### Calculated volume per atom and formation energy for crystals of space group P4/nmm

For 11 crystals of space group P4/nmm we calculated the volume per atom and formation energy with PBE in VASP, and the results are gathered in the table below. While the other values are calculated, the mean atomic mass is read off from the composition given by the formula.

| crystal | volume per atom (Å³) | formation energy (eV/atom) | mean atomic mass (u) |
|---|---|---|---|
| AlWN | 12.5 | -0.072 | 74.9 |
| CaFe10Si2 | 12.7 | -0.150 | 50.4 |
| AlRuN | 13.5 | 0.299 | 47.4 |
| TaVO5 | 13.6 | -2.619 | 44.6 |
| SmMn4Ga2Ni6 | 13.8 | -0.164 | 66.3 |
| CuPbOF | 14.8 | -1.031 | 76.4 |
| CrBiPO | 17.1 | -0.557 | 77.0 |
| SrFe2AuGe | 19.2 | -0.093 | 93.8 |
| LaZn2GaAs | 20.5 | -0.511 | 82.9 |
| NdNi2Bi2 | 22.0 | -0.326 | 135.9 |
| SrAgSeCl | 24.9 | -1.414 | 77.5 |

- Sorting the table by mean atomic mass shows the volume per atom mostly rising with it, so crystals with a higher mean atomic mass usually have a larger volume per atom.
- One exception to this is AlWN, which has a higher mean atomic mass than TaVO5 (74.9 u against 44.6 u), yet its volume per atom of 12.5 Å³ is smaller than the 13.6 Å³ of TaVO5.
- A similar mean atomic mass does not guarantee a similar volume per atom, as CuPbOF and SrAgSeCl show. Their mean atomic mass values are 76.4 u and 77.5 u, but their volume per atom values are 14.8 Å³ and 24.9 Å³.

Volumes from PBE are usually a little larger than measured values, so the densities here are likely slightly too low.